# Films with (10-10) faces that contain oxygen and their band gap and mean nearest-neighbour distance

For 6 films with (10-10) faces that contain oxygen, the band gap and mean nearest-neighbour distance were calculated with PBE, using SIESTA 5.4.2, and the results are collected in the following table.

| crystal | crystal structure | film | band gap (eV) | mean nearest-neighbour distance (Å) |
|---|---|---|---|---|
| Ag2O(10-10) | CdI2 type | 11.1 Å | 0.0 | 2.266 |
| MgCdO2(10-10) | R-3m | 4.5 Å | 0.0 | 2.039 |
| ZnO(10-10) | wurtzite | 5.7 Å | 1.6 | 1.907 |
| InCuO2(10-10) | R-3m | 5.7 Å | 0.0 | 1.895 |
| HfSiO4(10-10) | P6_3mc | 5.1 Å | 4.6 | 1.710 |
| BeO(10-10) | wurtzite | 11.7 Å | 6.1 | 1.611 |

The mean nearest-neighbour distance ranges from 1.611 Å for BeO(10-10) to 2.266 Å for Ag2O(10-10). On the whole, the crystals with the larger band gap are those with the smaller mean nearest-neighbour distance. Compare ZnO(10-10) with InCuO2(10-10). The band gap is larger for ZnO(10-10) (1.6 eV, against 0.0 eV), while the mean nearest-neighbour distance of ZnO(10-10) is larger (1.907 Å, against 1.895 Å).